## Volume per atom and density of crystals that contain tin

Below are the volume per atom and density of 13 crystals that contain tin. They were calculated with GPAW, using PBE+D3(BJ). Mean atomic masses were taken from the formulas and did not come from the calculations.

| crystal | structure | volume per atom (Å³) | mean atomic mass (u) | density (g/cm³) |
|---|---|---|---|---|
| SnPbSb2 | R3m | 39.74 | 142 | 5.9 |
| CdSnTe2 | R3m | 34.51 | 122 | 5.9 |
| GeSnBi4Se8 | Cm | 27.28 | 119 | 7.2 |
| SnTeS | P3m1 | 26.06 | 93 | 5.9 |
| SiGe2Sn | P-4m2 | 24.90 | 73 | 4.9 |
| HfSnSeS3 | P3m1 | 22.88 | 79 | 5.7 |
| TiSn2Se2S4 | Cm | 22.29 | 63 | 4.7 |
| PtSnSe2S2 | Pm | 21.19 | 89 | 7.0 |
| NbSn2S6 | P-3m1 | 21.00 | 58 | 4.6 |
| ReSnSe2S2 | P-6m2 | 20.91 | 88 | 7.0 |
| InCuSn | I4mm | 20.25 | 99 | 8.1 |
| CdSn2O3 | Cmm2 | 16.83 | 66 | 6.5 |
| SnF4 | I4/mmm | 13.74 | 39 | 4.7 |

Crystals with a higher density mostly had a higher mean atomic mass as well. PtSnSe2S2 was an exception when compared with SnPbSb2. Its density was higher, 7.0 g/cm³ against 5.9 g/cm³, and yet its mean atomic mass was lower, 89 u against 142 u. The lower density of SnPbSb2 compared with PtSnSe2S2, despite its heavier atoms, came from its larger volume per atom: 39.74 Å³ against 21.19 Å³. At 8.1 g/cm³, InCuSn showed the highest density of the table. NbSn2S6 showed the lowest density, at 4.6 g/cm³.